## Crystals that contain scandium: elastic constant C44 and band gap

We report the elastic constant C44 and band gap of 8 crystals that contain scandium, calculated at the PBE level with VASP.

| crystal | structure | C44 (GPa) | band gap (eV) |
|---|---|---|---|
| Sc3GaSi | Pm-3m | 22.5 | 0.00 |
| Sc3InB | Pm-3m | 50.5 | 0.00 |
| ScGa2BiO6 | R3 | 52.1 | 2.70 |
| CaSc2SnO6 | R-3 | 54.0 | 3.78 |
| Sc2GaInN4 | P-42m | 64.2 | 1.52 |
| ScGa | CsCl type | 65.2 | 0.00 |
| ScInNi2 | Heusler | 71.0 | 0.00 |
| Sc3InN4 | R-3m | 102.2 | 0.67 |

The elastic constant C44 barely separates Sc2GaInN4 (64.2 GPa) from ScGa (65.2 GPa), whereas the band gap does (1.52 eV versus 0.00 eV). We see no systematic dependence of band gap on elastic constant C44 here. As with any such calculation, the results leave open whether all of these crystals can be made. Several exist only on paper.